ABINIT calculations with PBE+D2 provided the band gaps of the 8 crystals that contain silicon in the table. These calculations used structures relaxed in advance with PBEsol. The mean atomic mass is not a result of the calculations. It follows from the chemical formula.

| crystal | structure | mean atomic mass (u) | band gap (eV) |
|---|---|---|---|
| Si11Sn | P-4m2 | 35.64 | 0.274 |
| MgZn3Si4N8 | P1 | 27.80 | 3.504 |
| MgZnSi2N4 | Pc | 25.24 | 3.575 |
| Si3GeO8 | Pmmm | 23.74 | 3.911 |
| Mg3ZnSi4N8 | P1 | 22.67 | 3.784 |
| MgSiN2 | Pna2_1 | 20.10 | 4.142 |
| SiC | wurtzite | 20.05 | 2.281 |
| SiC | P6_3mc | 20.05 | 2.026 |

The largest and smallest values of the band gap are those of MgSiN2 (4.142 eV) and Si11Sn (0.274 eV). In this table the band gap and the mean atomic mass show no clear relation.

Such results leave open whether every crystal listed can be synthesized. Several are hypothetical structures.